Computed minimum direct gap and ionisation energy for films with (100) faces

r2SCAN calculations performed in VASP provide the minimum direct gap and ionisation energy of the 18 films with (100) faces collected here. The crystal structures used here had previously been relaxed with PBEsol.

```
crystal	crystal structure	film	minimum direct gap (eV)	ionisation energy (eV)
Te2Se(100)	C2	14.4 Å	0.6	4.78
In5SbAs4(100)	I-4m2	6.6 Å	0.9	4.88
LiBiTeSe(100)	Pmn2_1	8.9 Å	1.0	5.14
Al2In3P5(100)	I-4m2	6.1 Å	1.0	5.44
SrZnNF(100)	P4/nmm	5.5 Å	1.1	3.50
ZnHgSe2(100)	–	11 Å, Se at the surface	1.2	5.71
Zn3Hg2Te5(100)	I-4m2	8.8 Å	1.3	5.14
SiGe(100)	Pmma	9.8 Å, H-capped	1.4	4.68
Si3Sn(100)	Pmma	5.9 Å, H-capped	1.5	4.93
SiGeSn(100)	Imm2	4.1 Å, H-capped	2.1	5.06
ZnCd4Se2S3(100)	Imm2	8.2 Å	2.1	6.17
Cd5SeS4(100)	Imm2	4.2 Å	2.4	6.12
TiO2(100)	P4_2/mnm	6.9 Å	2.5	8.20
SiO2(100)	Pna2_1	10.2 Å	2.9	7.17
ZrO2(100)	P4_2/nmc	9.0 Å	3.6	5.32
GaPO4(100)	I-4	7.4 Å	3.8	8.95
ZrSiO4(100)	I-4m2	5.6 Å	3.8	6.12
HfO2(100)	–	8 Å, O at the surface	4.6	7.49
```

HfO2(100) and Te2Se(100) mark the two ends of the minimum direct gap range, at 4.6 eV and 0.6 eV respectively. Ionisation energy and minimum direct gap are positively correlated in this set: crystals whose ionisation energy is higher mostly have a larger minimum direct gap. This does not apply to every pair. Al2In3P5(100) has a higher ionisation energy than Si3Sn(100) (5.44 eV and 4.93 eV) and nevertheless a smaller minimum direct gap (1.0 eV and 1.5 eV). A similar ionisation energy does not imply a similar minimum direct gap: ZnCd4Se2S3(100) and ZrSiO4(100) agree closely in ionisation energy (6.17 eV and 6.12 eV), yet their minimum direct gaps are 2.1 eV and 3.8 eV. Averaged over the 6 crystals that contain oxygen, the minimum direct gap is 3.5 eV. For the remaining crystals the mean is 1.4 eV.